A comparison of elastic constant C13 and transverse speed of sound across crystals that contain titanium

The table below lists the elastic constant C13 and transverse speed of sound of 11 crystals that contain titanium, all calculated with LDA in CP2K 2026.2.

| crystal | structure | C13 (GPa) | transverse speed of sound (km/s) |
|---|---|---|---|
| TiB2 | P6/mmm | 118.8 | 7.76 |
| TiVCN | P4/mmm | 142.9 | 6.20 |
| Mg2TiSiO6 | R3 | 90.0 | 5.22 |
| MgTiO3 | R-3 | 97.8 | 4.86 |
| TiSiC2 | P-4m2 | 146.2 | 4.12 |
| ZrTiCo2P2 | P-4m2 | 130.7 | 4.03 |
| ZrTiCo2As2 | P-4m2 | 116.6 | 3.56 |
| ZrTiCo2Sb2 | P-4m2 | 90.0 | 3.20 |
| PbTiO3 | P4mm | 87.3 | 2.66 |
| TiSn3S8 | R-3m | 24.5 | 2.59 |
| ZrTiCo2Bi2 | P-4m2 | 81.5 | 2.44 |

Crystals with a higher elastic constant C13 tend to have a higher transverse speed of sound as well. Among the departures from this tendency is TiSiC2. Its elastic constant C13 of 146.2 GPa exceeds the 118.8 GPa of TiB2, whereas its transverse speed of sound (4.12 km/s) is lower than the 7.76 km/s found for TiB2. Consider TiB2 and ZrTiCo2As2: their elastic constants C13 nearly coincide (118.8 GPa and 116.6 GPa), whereas the transverse speed of sound is 7.76 km/s for the former and 3.56 km/s for the latter.

These results do not establish that each crystal can actually be made. Some of the structures considered exist only on paper.